### Band gap, electron affinity and ionisation energy of films that contain copper

This table contains calculated values of band gap, electron affinity and ionisation energy for 14 films that contain copper. All calculations were done in SIESTA 5.4.2 using PBEsol.

| crystal | crystal structure | film | band gap (eV) | electron affinity (eV) | ionisation energy (eV) |
|---|---|---|---|---|---|
| Li9CuO5(311) | – | 14 Å, Cu at the surface | 2.2 | 1.0 | 3.3 |
| CuCl(110) | zinc blende | 3.8 Å | 1.9 | 3.1 | 5.0 |
| CuAgBrCl(11-20) | P3m1 | 6.0 Å | 1.8 | 4.0 | 5.8 |
| GaCuSe2(110) | I-42d | 7.9 Å | 1.2 | 4.1 | 5.3 |
| InCuSeS(11-20) | P3m1 | 4.0 Å | 1.2 | 4.0 | 5.2 |
| GaCuTe2(11-20) | R-3m | 4.0 Å | 1.1 | 3.7 | 4.9 |
| LiZn2CuP2(110) | – | 8 Å, Cu at the surface | 0.8 | 3.7 | 4.5 |
| InCuO2(11-20) | P3m1 | 3.5 Å | 0.7 | 4.3 | 5.0 |
| Ba2CuO3(010) | Immm | 8.2 Å | 0.6 | 2.2 | 2.8 |
| NaCuSe(100) | P4/nmm | 6.0 Å | 0.5 | 2.9 | 3.5 |
| Sr2CuO3(010) | Immm | 8.0 Å | 0.5 | 2.7 | 3.2 |
| TaCuS3(001) | Pnma | 5.8 Å | 0.4 | 5.1 | 5.5 |
| CuAsS(100) | Pnma | 11.3 Å | 0.2 | 4.1 | 4.4 |
| SrCuSb(11-20) | P6_3/mmc | 6.7 Å | 0.2 | 3.4 | 3.6 |

For most crystals in the table, a higher ionisation energy corresponds to a larger electron affinity. This does not hold for CuCl(110) and CuAsS(100): CuCl(110) has the higher ionisation energy of the two, 5.0 eV compared with 4.4 eV, while its electron affinity of 3.1 eV is smaller than the 4.1 eV of CuAsS(100). Of the crystals in the table, 4 contain oxygen. Their mean ionisation energy is 3.6 eV, while that of the others is 4.8 eV. Of all crystals in the table, CuAgBrCl(11-20) has the highest ionisation energy, at 5.8 eV. Ba2CuO3(010) has the lowest, at 2.8 eV.